For 16 crystals that contain tantalum, the density, mean nearest-neighbour distance and formation energy were calculated with PBE in VASP 6.6.1 and are given below. Mean atomic masses are taken from the chemical formula, not calculated.

```
crystal       structure  density (g/cm³)  mean atomic mass (u)  mean nearest-neighbour distance (Å)  formation energy (eV/atom)
Ta3In             Fm-3m             14.4                164.42                                2.907                       0.228
Ta6AlPt            Pm-3             15.5                163.47                                2.669                      −0.280
TiTaW2             P4mm             14.8                149.12                                2.761                      −0.010
Ta3AlC2        P6_3/mmc             12.3                 98.98                                2.310                      −0.616
TaNbN              P3m1             11.6                 95.95                                2.173                      −0.833
Ta2NbVSi2          P3m1              9.2                 93.65                                2.523                       0.016
Ta5NbC2N4            Cm             12.7                 89.81                                2.101                      −0.903
Lu3TaO7            Cmmm              9.5                 74.35                                2.078                      −3.400
TaW3O8             P2/m             10.4                 71.71                                1.998                      −2.016
Ta3WO8             Pmmm             10.0                 71.22                                2.022                      −2.381
Ta2Nb2RuMoN6        P-6             10.0                 69.06                                2.068                      −0.543
TiTaSi3Ge            C2              7.2                 64.28                                2.575                      −0.442
Ta2Cd2O7          Fd-3m              8.0                 63.52                                2.065                      −2.258
TaNiO4             Cmmm              7.7                 50.61                                1.965                      −1.874
NaTa2HO6             R3              6.2                 48.19                                1.846                      −2.216
Li2TaCo3O8         R-3m              6.0                 35.69                                1.932                      −1.748
```

In the table, NaTa2HO6 has the smallest mean nearest-neighbour distance, 1.846 Å, and Ta3In the largest, 2.907 Å. The mean atomic mass follows the mean nearest-neighbour distance in most cases: a larger mean nearest-neighbour distance, a higher mean atomic mass. Compare TiTaSi3Ge and Ta5NbC2N4: mean nearest-neighbour distance 2.575 Å and 2.101 Å, mean atomic mass 64.28 u and 89.81 u. Despite the larger mean nearest-neighbour distance, TiTaSi3Ge has the lower mean atomic mass. Ta2Nb2RuMoN6 versus TaW3O8 is a further counterexample: the mean nearest-neighbour distance is larger for Ta2Nb2RuMoN6 (2.068 Å against 1.998 Å), whereas the mean atomic mass is lower for Ta2Nb2RuMoN6 (69.06 u against 71.71 u).